Below are 7 films with (100) faces. Their electron affinity, band gap and ionisation energy were computed at the rVV10 level with VASP. All crystal structures had been optimized with r2SCAN before the calculations.

```
crystal         crystal structure             film  electron affinity (eV)  band gap (eV)  ionisation energy (eV)
Ba2SnPbO6(100)               I4/m            5.9 Å                    4.31          1.031                     5.3
Ag3PSe4(100)               Pmn2_1            3.9 Å                    4.27          1.141                     5.4
AlGa2Sb3(100)                Imm2            8.7 Å                    4.10          0.623                     4.7
Zn3TeSeS(100)                Imm2            6.1 Å                    3.97          1.354                     5.3
YSc4N5(100)                  C2/m           18.6 Å                    3.73          0.346                     4.1
Si3Sn(100)                 Pmn2_1  4.0 Å, H-capped                    3.13          2.010                     5.1
SrBrF(100)                 P4/nmm            8.3 Å                    2.02          3.998                     6.0
```

Look at the column for the ionisation energy. Its largest entry, 6.0 eV, is that of SrBrF(100). Its smallest entry, 4.1 eV, is that of YSc4N5(100). Compare any two crystals in the table. In most cases, the one with the larger band gap also has the higher ionisation energy. Si3Sn(100) and Ag3PSe4(100) run against this tendency. Although Si3Sn(100) has the larger band gap (2.010 eV, compared with 1.141 eV for Ag3PSe4(100)), its ionisation energy of 5.1 eV is lower than the 5.4 eV of Ag3PSe4(100).